## Maximum zone-centre phonon frequency without LO shift and elastic constant C12 of crystals that contain arsenic

Calculated with PET-MAD-S 1.6 in UPET 0.3.1, the maximum zone-centre phonon frequency without LO shift and elastic constant C12 of 7 crystals that contain arsenic are listed here. Some of these crystals exist only on paper, and calculations like these do not tell whether all of them can be made.

| crystal | structure | max. phonon at Γ, no LO shift (cm⁻¹) | C12 (GPa) |
|---|---|---|---|
| Ga3As2P | P3m1 | 348.42 | 38.8 |
| AlGa5As6 | R3 | 348.97 | 43.1 |
| Al3Sb2As | P3m1 | 354.95 | 35.1 |
| Ru2Mo2As3C | P3m1 | 431.38 | 74.2 |
| Ga5As2P2N | R3m | 600.87 | 61.4 |
| GaB2SbAs2 | P3m1 | 647.09 | 45.8 |
| CaAs2C | R-3m | 1175.43 | 23.8 |

The highest elastic constant C12 is that of Ru2Mo2As3C, at 74.2 GPa, and the lowest is that of CaAs2C, at 23.8 GPa. The table shows no clear tendency connecting elastic constant C12 with maximum zone-centre phonon frequency without LO shift.